The table lists the maximum atomic spin moment and gap between filled and empty levels of 6 point defects in crystals that contain oxygen. We calculate all values with PBE in SIESTA 5.4.2. All calculations use structures that we first relax with PBEsol.

| crystal | crystal structure | defect | max. spin moment of an atom (μB) | gap between filled and empty levels (eV) |
|---|---|---|---|---|
| ZnIn2O4 | spinel | Zn vacancy, cell of 27 atoms | 0.390 | 0.000 |
| LiInO2 | I4_1/amd | Li vacancy, +1.2% biaxial strain in the (001) plane, cell of 31 atoms | 0.161 | 0.000 |
| Mg3Zn2CdO6 | P3m1 | 4.17% N | 0.476 | 0.000 |
| Li4TaAlO6 | Amm2 | Al-on-Li antisite (5-fold site), cell of 36 atoms | 0.638 | 0.160 |
| ZrHfO4 | I4_1md | Hf vacancy, cell of 23 atoms | 0.607 | 0.188 |
| ZrGeO4 | Cmmm | Ge vacancy, cell of 23 atoms | 1.048 | 0.346 |

The gap between filled and empty levels and the maximum atomic spin moment follow a common trend: where the gap between filled and empty levels is larger, the maximum atomic spin moment is usually larger too. One exception is the Hf vacancy in ZrHfO4: its gap between filled and empty levels is larger than that of the Al-on-Li antisite in Li4TaAlO6 (0.188 eV against 0.160 eV), yet its maximum atomic spin moment is smaller (0.607 μB against 0.638 μB).